# Crystals that contain arsenic: calculated Fermi velocity and volume per atom

We calculate the Fermi velocity and volume per atom of 7 crystals that contain arsenic with PBE in SIESTA, and the table below gives the results. Calculated with PBE, volumes tend to exceed measured ones slightly, and densities fall slightly short.

```
crystal                mean Fermi velocity (×10⁵ m/s)  volume per atom (Å³)
NiSiAs (half-Heusler)                           6.294                 15.61
In2AsN (R3m)                                    3.391                 22.85
PdPtAsI (P3m1)                                  3.548                 21.77
NiSnAs2 (R3m)                                   4.948                 24.03
MgReAs2 (R3m)                                   2.393                 24.74
MgRuAs2 (R3m)                                   3.181                 24.39
Li3As (Cu3Au type)                              4.764                 15.75
```

NiSiAs gives the smallest volume per atom we find in this table, 15.61 Å³, while MgReAs2 gives the largest volume per atom, 24.74 Å³. The volume per atom tends to fall as the Fermi velocity rises: where the Fermi velocity is higher, the volume per atom is mostly smaller. NiSnAs2 and PdPtAsI go against this tendency. The Fermi velocity of NiSnAs2 is higher (4.948 ×10⁵ m/s against 3.548 ×10⁵ m/s), yet its volume per atom is larger (24.03 Å³ against 21.77 Å³).